## Table of surface energy and work function for films with (010) faces

Below are 15 films with (010) faces with their surface energy and work function. Every value comes from a PBEsol calculation in Quantum ESPRESSO.

| crystal | crystal structure | film | surface energy (J/m²) | work function (eV) |
|---|---|---|---|---|
| BaSr(010) | Cmmm | 16.8 Å | 0.39 | 2.62 |
| Nb2Te3(010) | C2/m | 5.5 Å | 0.92 | 4.60 |
| CuPtSn2(010) | Pnnm | 10.5 Å | 1.06 | 4.48 |
| Mg3NiC4(010) | Immm | 10.8 Å | 1.27 | 3.86 |
| TiIrO4(010) | P2_1/c | 9.7 Å | 1.49 | 6.20 |
| TiNbSi2(010) | Immm | 8.9 Å | 1.51 | 3.88 |
| NiPdSi2(010) | Pmmn | 4.9 Å | 1.59 | 4.50 |
| ZrSi(010) | Cmcm | 4.9 Å | 1.96 | 3.28 |
| TiWSi4(010) | Amm2 | 10.0 Å | 1.99 | 4.64 |
| HfTiSi2(010) | P2_1/m | 5.5 Å | 2.09 | 4.01 |
| Ni2SiGe(010) | Pmc2_1 | 11.3 Å | 2.26 | 4.42 |
| W3Mo2Si10(010) | Fmmm | 7.8 Å | 2.69 | 4.50 |
| Ta2Nb2CN3(010) | C2/m | 4.5 Å | 3.06 | 4.13 |
| Ta2NbN3(010) | Amm2 | 4.4 Å | 3.43 | 4.12 |
| CoB(010) | Pnma | 7.6 Å | 3.48 | 5.47 |

In this table, the work function and the surface energy show no clear relation. The work function hardly separates CuPtSn2(010) from W3Mo2Si10(010) (4.48 eV against 4.50 eV). Their surface energies, 1.06 J/m² and 2.69 J/m², differ clearly.